The table below lists the mean nearest-neighbour distance and surface energy of 10 films with (001) faces, all calculated with MACE-MPA-0 in MACE 0.3.16.

\begin{tabular}{lrrrr}
\hline
crystal & crystal structure & film & mean nearest-neighbour distance (Å) & surface energy (J/m²) \\
\hline
ZrN(001) & rock salt & 11.5 Å & 2.241 & 1.40 \\
TiO2(001) & Pbcn & 12.2 Å & 1.853 & 0.84 \\
Cu(001) & fcc & 10.7 Å & 2.552 & 1.42 \\
Mg2Ag5(001) & C2/m & 6.6 Å & 2.850 & 0.91 \\
NbGaSi2(001) & P2\_1 & 15.0 Å & 2.542 & 0.88 \\
Al2O3(001) & C2/m & 5.5 Å & 1.763 & 0.88 \\
PdTe2(001) & Pa-3 & 6.8 Å & 2.712 & 0.18 \\
ScAlO3(001) & Pnma & 9.9 Å & 1.926 & 1.59 \\
Co(001) & fcc & 20.8 Å & 2.463 & 2.61 \\
W(001) & bcc & 19.1 Å & 2.730 & 4.06 \\
\hline
\end{tabular}

Across these crystals, the mean nearest-neighbour distance showed no clear dependence on the surface energy. Mg2Ag5(001) came out with the largest mean nearest-neighbour distance (2.850 Å), while Al2O3(001) had the smallest mean nearest-neighbour distance (1.763 Å).